# Lattice parameter a and density of crystals of space group P31m that contain nitrogen

This table gives calculated lattice parameter a and density for 13 crystals of space group P31m that contain nitrogen. The method is r2SCAN, and the calculations were done in VASP. The mean atomic mass is given for reference. It is derived from the formula, not computed.

| crystal | mean atomic mass (u) | a (Å) | density (g/cm³) |
|---|---|---|---|
| HfWN | 125.4 | 5.302 | 15.50 |
| In6Sb5N | 109.3 | 7.675 | 5.87 |
| AlGa2In3N6 | 49.6 | 5.796 | 6.18 |
| Al5InN6 | 27.8 | 5.499 | 4.15 |
| TaNb2Cr3N6 | 50.6 | 5.460 | 7.03 |
| Al5GaP2N4 | 26.9 | 5.834 | 3.32 |
| HfTaN | 124.5 | 5.422 | 14.63 |
| Al2Ga3InAs3N3 | 53.7 | 6.239 | 5.26 |
| TaNbN | 96.0 | 5.297 | 11.89 |
| GaSb5As2N4 | 73.7 | 5.889 | 5.80 |
| TiTaN | 80.9 | 5.238 | 10.54 |
| Al2Ga3InSb3N3 | 65.4 | 6.379 | 5.45 |
| Al6As3PN2 | 37.1 | 6.338 | 3.53 |

As a rule here, the lattice parameter a is smaller in crystals whose density is higher. Not every crystal fits. In6Sb5N has the higher density (5.87 g/cm³, against 3.32 g/cm³ for Al5GaP2N4) but the larger lattice parameter a (7.675 Å, against 5.834 Å). The density alone does not settle the lattice parameter a. In6Sb5N and GaSb5As2N4 are close in density (5.87 g/cm³, 5.80 g/cm³) yet differ clearly in lattice parameter a (7.675 Å, 5.889 Å). The lattice parameter a is largest for In6Sb5N, at 7.675 Å, and smallest for TiTaN, at 5.238 Å.